The table lists 12 crystals of space group Pm that contain cobalt with their formation energy, net spin moment per atom and volume per atom. We calculated these values with PBE, using VASP.

```
crystal	formation energy (eV/atom)	net moment per atom (μB)	volume per atom (Å³)
MgCdCo2O4	-1.206	0.755	13.15
V3Co4NiSi4	-0.521	0.141	11.92
Mn4Co4Si3Ge	-0.376	1.179	12.20
Zr18Co5Sn4	-0.367	0.000	20.68
Hf18Co5SiSn3	-0.358	0.000	19.66
Mn4Co4Si3Sn	-0.274	1.200	12.87
CoPt7GeSn3	-0.268	0.000	16.82
Fe2CoAs3	-0.252	0.015	13.41
Mn4Co4Si3Pb	-0.173	1.202	13.16
V9Ga3InCo3	-0.128	0.000	13.41
MnFeCoNi2	0.044	1.730	11.57
Co3Ni3Pd2	0.078	1.022	12.19
```

Moving one element down its group gives Mn4Co4Si3Ge 1.179 μB, Mn4Co4Si3Sn 1.200 μB, Mn4Co4Si3Pb 1.202 μB. The net spin moment per atom increases steadily. A larger volume per atom usually goes with a smaller net spin moment per atom in this set. Mn4Co4Si3Pb and V3Co4NiSi4 form an exception. Mn4Co4Si3Pb leads in volume per atom, with 13.16 Å³ against 11.92 Å³. Its net spin moment per atom is larger nonetheless, with 1.202 μB against 0.141 μB. Fe2CoAs3 and Mn4Co4Si3Pb nearly match in volume per atom (13.41 Å³ against 13.16 Å³). In net spin moment per atom they differ clearly (0.015 μB against 1.202 μB). The 4 crystals that contain manganese have a mean net spin moment per atom of 1.328 μB. The remaining crystals average 0.242 μB.